## Calculated band gaps for crystals of space group R3 that contain oxygen

The table lists the band gaps of 10 crystals of space group R3 that contain oxygen, calculated with GLLB-SC in GPAW. Prior to these calculations, the structures were relaxed with PBE. The mean atomic mass is not a calculated result but follows directly from the chemical formula.

| crystal | band gap (eV) | mean atomic mass (u) |
|---|---|---|
| Al2CdGeO6 | 4.7 | 33.50 |
| MgZnSiGeO6 | 5.8 | 28.64 |
| Ga2InBiO6 | 3.3 | 55.92 |
| Li2TaVO6 | 3.9 | 34.18 |
| ScAl2GaO6 | 7.3 | 26.46 |
| ScAlGa2O6 | 6.5 | 30.74 |
| Sc3GaO6 | 7.4 | 30.06 |
| AlGa3O6 | 5.3 | 33.21 |
| MgTi2CdO6 | 5.3 | 32.84 |
| Li2HfWO6 | 5.2 | 47.22 |

The mean atomic mass mostly decreases as the band gap increases. The trend does not hold for ScAlGa2O6 and MgZnSiGeO6. Although the band gap of ScAlGa2O6 is larger (6.5 eV compared with 5.8 eV), its mean atomic mass is higher, at 30.74 u against 28.64 u. Separating the 3 crystals that contain scandium from the rest gives a mean band gap of 7.1 eV for this group and 4.8 eV for the remainder. The band gap is largest for Sc3GaO6 (7.4 eV) and smallest for Ga2InBiO6 (3.3 eV). MgTi2CdO6 and Li2HfWO6 are close in band gap (5.3 eV versus 5.2 eV) but differ clearly in mean atomic mass (32.84 u versus 47.22 u).